The table lists elastic constant C33, minimum optical phonon frequency, bulk modulus and shear modulus for 15 crystals that contain tungsten. All values were calculated with PET-MAD-S 1.6 in UPET 0.3.1.

| crystal | structure | C33 (GPa) | min. optical phonon at Γ (cm⁻¹) | bulk modulus (GPa) | shear modulus (GPa) |
|---|---|---|---|---|---|
| Cu3W4 | P6/mmm | 490 | −26 | 226 | 82.1 |
| W3MoSe12 | P4/mmm | 174 | −70 | 78 | 23.9 |
| NbW2Si5Ge | I4mm | 439 | 109 | 183 | 157.6 |
| TiNbAl5W | P4/mmm | 192 | 110 | 128 | 51.1 |
| V2WCN2 | P3m1 | 779 | 168 | 303 | 233.6 |
| TiAlWC | P-3m1 | 298 | 85 | 156 | 113.1 |
| WMoSiB | P3m1 | 412 | 183 | 236 | 138.2 |
| Ta2NbW5 | I4/mmm | 291 | 114 | 191 | 83.8 |
| WMoSi4 | P4/nmm | 499 | 96 | 196 | 178.9 |
| Ca2WMoO8 | I-4 | 130 | 97 | 85 | 38.9 |
| TiWN | P4/nmm | 238 | 77 | 218 | 101.1 |
| ReWO6 | P4/mmm | 596 | −58 | 240 | 125.8 |
| ZrTa4W3C8 | R3m | 431 | 51 | 276 | 145.6 |
| TiTa2W2C5 | I4/mmm | 617 | 69 | 293 | 167.1 |
| TiW2CN2 | P-6m2 | 658 | 122 | 274 | 196.5 |

At 779 GPa, the elastic constant C33 of V2WCN2 is the highest in the table. The lowest is that of Ca2WMoO8, at 130 GPa. A higher elastic constant C33 mostly goes with a higher shear modulus here. Against this trend, the shear modulus of Cu3W4 (82.1 GPa) is lower than that of TiAlWC (113.1 GPa), even though the elastic constant C33 of Cu3W4 (490 GPa) is higher than that of TiAlWC (298 GPa). Similar elastic constant C33 does not imply similar shear modulus, as shown by Cu3W4 (490 GPa, 82.1 GPa) and WMoSi4 (499 GPa, 178.9 GPa). Negative frequencies in the table denote imaginary modes. They indicate that the structure is not stable in this form.